**Minimum direct gaps of crystals of four elements, calculated values**

This entry collects the minimum direct gaps of 14 crystals of four elements. The values are results of HSE06@PBE calculations performed with GPAW. The crystal structures had previously been relaxed with PBE, and these calculations were made on the relaxed structures. It should be understood that the mean atomic mass follows from the formula and is not a calculated result.

| crystal | mean atomic mass (u) | minimum direct gap (eV) |
|---|---|---|
| MgSi2GeO7 (C2) | 24.1 | 5.69 |
| CsPH2O4 (P2_1) | 28.7 | 6.95 |
| ZrSi2GeO8 (P2/m) | 29.0 | 3.44 |
| RbLiNb2O6 (R32) | 37.4 | 3.54 |
| SrHfAl2O6 (R32) | 41.6 | 5.51 |
| Lu2SiGeO7 (Pm) | 51.1 | 5.91 |
| MgHfTa2O8 (C2) | 57.7 | 5.80 |
| Y2In3BP6 (Cm) | 59.9 | 0.92 |
| Lu2TaNbO8 (P2) | 62.6 | 5.81 |
| BaSn2PbO6 (Amm2) | 67.8 | 2.93 |
| Y3ZnTlP4 (P-43m) | 73.4 | 2.28 |
| ZrHfPb2O6 (I4/m) | 78.0 | 3.36 |
| NaBiSeS (R3m) | 85.8 | 2.06 |
| Ge2Sb2Te3Se2 (Cm) | 103.3 | 0.50 |

The mean atomic mass generally decreases as the minimum direct gap increases. Where the minimum direct gap is larger, the mean atomic mass is for the most part lower. Compare Lu2TaNbO8 and ZrSi2GeO8: the minimum direct gap is larger for Lu2TaNbO8 (5.81 eV against 3.44 eV), whereas the mean atomic mass of Lu2TaNbO8 is higher (62.6 u against 29.0 u). This does not follow the tendency. Another departure concerns ZrHfPb2O6 and Y2In3BP6. Although ZrHfPb2O6 possesses the larger minimum direct gap of the two, 3.36 eV as opposed to 0.92 eV, its mean atomic mass of 78.0 u is higher than that of Y2In3BP6, which is 59.9 u. The values of minimum direct gap lie between 0.50 eV, found for Ge2Sb2Te3Se2, and 6.95 eV, found for CsPH2O4. A mean minimum direct gap of 4.89 eV is found for the 10 crystals that contain oxygen, and one of 1.44 eV for all other crystals in the table. With respect to minimum direct gap, MgSi2GeO7 and MgHfTa2O8 are almost alike, at 5.69 eV and 5.80 eV. With respect to mean atomic mass, they are not: 24.1 u against 57.7 u.